**Crystals of four elements: calculated band gap and effective hole mass**

We calculated the band gap and effective hole mass of 7 crystals of four elements with r2SCAN in VASP, and the table collects the results. Before these calculations, the crystal structures had been relaxed with PBEsol. The mean atomic mass needs no calculation beyond the formula itself.

| crystal | band gap (eV) | hole mass (mₑ) | mean atomic mass (u) |
|---|---|---|---|
| Y2HfTiO7 (Cm) | 4.7 | 1.56 | 46.9 |
| CsSbP2O8 (P-3) | 3.8 | 2.42 | 37.1 |
| Cd2PbSeS2 (P3m1) | 1.4 | 0.64 | 95.9 |
| SrTi2SnO6 (P4/mmm) | 1.2 | 0.46 | 39.8 |
| VCdBiO6 (P-1) | 1.2 | 1.55 | 52.0 |
| Na2Mg2CS (P4mm) | 1.1 | 1.02 | 23.1 |
| YSc3InN5 (R3m) | 0.9 | 0.42 | 40.9 |

Comparing any two crystals, the one with the larger band gap usually has the larger effective hole mass too. For Cd2PbSeS2 and VCdBiO6, the band gap is 1.4 eV and 1.2 eV, and the effective hole mass is 0.64 mₑ and 1.55 mₑ. Here the crystal with the larger band gap has the smaller effective hole mass, against the tendency.

The largest band gap belongs to Y2HfTiO7, at 4.7 eV. The smallest belongs to YSc3InN5, at 0.9 eV. The 4 crystals that contain oxygen have a mean band gap of 2.7 eV, the others one of 1.1 eV.

Whether every crystal listed here can actually be made is not settled by these calculations, and some are purely hypothetical.